Below are the minimum optical phonon frequency, density of states near the Fermi level and Debye temperature of 8 crystals that contain boron. The calculations used PBE as implemented in the unnamed code.

| crystal | structure | min. optical phonon at Γ (cm⁻¹) | DOS within 0.2 eV of the Fermi level (states/eV per atom) | elastic Debye temperature (K) |
|---|---|---|---|---|
| In3BAs2P2 | R3m | 36.9 | 0.037 | 273.7 |
| InBSb2 | R3m | 38.8 | 0.213 | 214.8 |
| InBSb2 | P-4m2 | 42.0 | 0.142 | 235.7 |
| Sc3InB | Pm-3m | 114.7 | 0.957 | 434.6 |
| Mo3B | Cmcm | 141.1 | 0.671 | 491.5 |
| ScNb2VB4 | Amm2 | 209.8 | 0.472 | 782.7 |
| MgB2 | P6/mmm | 333.0 | 0.235 | 1025.1 |
| HfB2 | P6/mmm | 437.2 | 0.100 | 709.1 |

Crystals with a higher Debye temperature mostly have a higher minimum optical phonon frequency as well. The tendency does not hold for In3BAs2P2 and InBSb2 (R3m). Although In3BAs2P2 has a higher Debye temperature (273.7 K against 214.8 K), its minimum optical phonon frequency of 36.9 cm⁻¹ is lower than the 38.8 cm⁻¹ of InBSb2 (R3m).